For 14 crystals of space group P-4m2, the table gives shear modulus and lattice parameter a. The values come from r2SCAN+D3(BJ) calculations that I run in VASP.

| crystal | shear modulus (GPa) | a (Å) |
|---|---|---|
| Hg2SeS | 11.7 | 4.26 |
| HgCdTe2 | 13.8 | 4.62 |
| Al3GaSb2P2 | 40.8 | 4.10 |
| In2AsP | 32.3 | 4.23 |
| Ga2SbAs | 40.1 | 4.16 |
| In2SbAs | 24.4 | 4.46 |
| HgCdSe2 | 14.0 | 4.34 |
| Cd2SeS | 15.6 | 4.23 |
| Ga2AsP | 53.2 | 3.92 |
| InBN2 | 115.5 | 2.92 |
| Mg2SeS | 19.3 | 4.08 |
| Al2SbAs | 38.2 | 4.17 |
| CdSnAs2 | 24.9 | 4.25 |
| CdHgS2 | 15.1 | 4.17 |

Hg2SeS has the lowest shear modulus, 11.7 GPa, and InBN2 the highest, 115.5 GPa. I see a tendency for the shear modulus to be lower in crystals whose lattice parameter a is larger. Compare Al2SbAs with Mg2SeS. The lattice parameter a is 4.17 Å for Al2SbAs and 4.08 Å for Mg2SeS. The shear modulus is 38.2 GPa and 19.3 GPa. So Al2SbAs has the larger lattice parameter a and yet the higher shear modulus. The mean shear modulus is 57.4 GPa among the crystals that contain indium (there are 3) and 26.1 GPa among the others. With one element going down a group (Al2SbAs 38.2 GPa, Ga2SbAs 40.1 GPa, In2SbAs 24.4 GPa), the shear modulus changes direction along the way.